## The maximum shift of a host atom, outward shift of the neighbours and defect formation energy of point defects in crystals that contain nitrogen

The table lists the maximum shift of a host atom, outward shift of the neighbours and defect formation energy of 12 point defects in crystals that contain nitrogen, calculated with PBE in the unnamed plane-wave code.

| crystal | crystal structure | defect | max. shift of a host atom (Å) | mean outward shift of neighbours (Å) | defect formation energy (eV) |
|---|---|---|---|---|---|
| MnFe7N2 | P4/mmm | Fe-on-N antisite, cell of 40 atoms | 0.552 | 0.152 | 4.296 |
| ZrHf6TiC2N6 | Pm | C-on-N antisite (site 1 of 6), cell of 32 atoms | 0.021 | -0.016 | 1.230 |
| Si2GeN4 | I-42d | Si vacancy, cell of 27 atoms | 0.159 | 0.109 | 10.219 |
| Hf4CN3 | Pm-3m | N-on-C antisite, cell of 32 atoms | 0.026 | 0.026 | -1.086 |
| GaInAsN | R3m | In vacancy, cell of 27 atoms | 0.404 | 0.398 | 3.100 |
| HfWCN | P3m1 | C-on-N antisite, cell of 36 atoms | 0.011 | -0.005 | 1.655 |
| Ta3Nb2VN6 | P3 | N vacancy (next to 1 Nb, 3 Ta and 1 V), cell of 35 atoms | 0.091 | -0.005 | 2.972 |
| HfMoN2 | P-6m2 | N vacancy, cell of 35 atoms | 0.150 | -0.003 | 0.441 |
| ZrTi2N3 | I4/mmm | N vacancy (next to 2 Ti and 4 Zr), cell of 29 atoms | 0.067 | 0.036 | 2.756 |
| GaAlN2 | Cm | Al vacancy (site 1 of 2), −3.6% biaxial strain in the (100) plane, cell of 31 atoms | 0.274 | 0.198 | 8.821 |
| Sc3Al2InN6 | P4mm | Al-on-In antisite, cell of 48 atoms | 0.142 | -0.112 | -3.145 |
| SrLiN | P4_2/mmc | N vacancy, cell of 23 atoms | 0.130 | 0.120 | 2.177 |

Of the crystals in the table, the In vacancy in GaInAsN has the largest outward shift of the neighbours (0.398 Å) and the Al-on-In antisite in Sc3Al2InN6 has the smallest outward shift of the neighbours (-0.112 Å). As a tendency, a higher defect formation energy goes with a larger outward shift of the neighbours. A few crystals may depart from it.

The trend does not hold for the Si vacancy in Si2GeN4 and the In vacancy in GaInAsN. Although the Si vacancy in Si2GeN4 has the higher defect formation energy, 10.219 eV compared with 3.100 eV, its outward shift of the neighbours of 0.109 Å is smaller than that of the In vacancy in GaInAsN, 0.398 Å. The comparison of the C-on-N antisite in HfWCN with the N-on-C antisite in Hf4CN3 shows the same kind of departure. Although the C-on-N antisite in HfWCN has a higher defect formation energy than the N-on-C antisite in Hf4CN3 (1.655 eV versus -1.086 eV), its outward shift of the neighbours is smaller, -0.005 Å as opposed to 0.026 Å.

We consider neutral defects only, and the energies assume that atoms are exchanged with the pure elements.